Density of states near the Fermi level and Fermi velocity of crystals of two elements

The density of states near the Fermi level and Fermi velocity shown here for 12 crystals of two elements were obtained by calculation, with LDA (VWN) as the method and FLEUR as the program. Before these calculations, the structures had been relaxed with a different method, r2SCAN. Unlike the other columns, the mean atomic mass needs no calculation beyond the chemical formula.

| crystal | mean atomic mass (u) | DOS within 0.2 eV of the Fermi level (states/eV per atom) | mean Fermi velocity (×10⁵ m/s) |
|---|---|---|---|
| SiGe (NiAs type) | 50.4 | 0.4 | 11.691 |
| Al2Ir (antifluorite) | 82.1 | 0.4 | 8.478 |
| W2C (CdI2 type) | 126.6 | 0.5 | 6.803 |
| Al3Ir (R-3m) | 68.3 | 0.4 | 6.334 |
| IrRu3 (Pmm2) | 123.9 | 0.8 | 5.821 |
| ZnSe (rock salt) | 72.2 | 0.4 | 4.879 |
| WAs (I4_1md) | 129.4 | 0.7 | 3.959 |
| CuIr (R-3m) | 127.9 | 1.2 | 3.705 |
| MnCo (WC type) | 56.9 | 1.3 | 3.193 |
| VH (rock salt) | 26.0 | 0.8 | 3.060 |
| VCl (rock salt) | 43.2 | 1.7 | 2.505 |
| TiH2 (fluorite) | 16.6 | 0.6 | 1.913 |

As a rule, though not a strict one, the crystals with a higher density of states near the Fermi level are those with a lower Fermi velocity. CuIr does not fit this tendency: its density of states near the Fermi level is higher than that of TiH2 (1.2 states/eV per atom against 0.6 states/eV per atom), yet its Fermi velocity is higher (3.705 ×10⁵ m/s against 1.913 ×10⁵ m/s).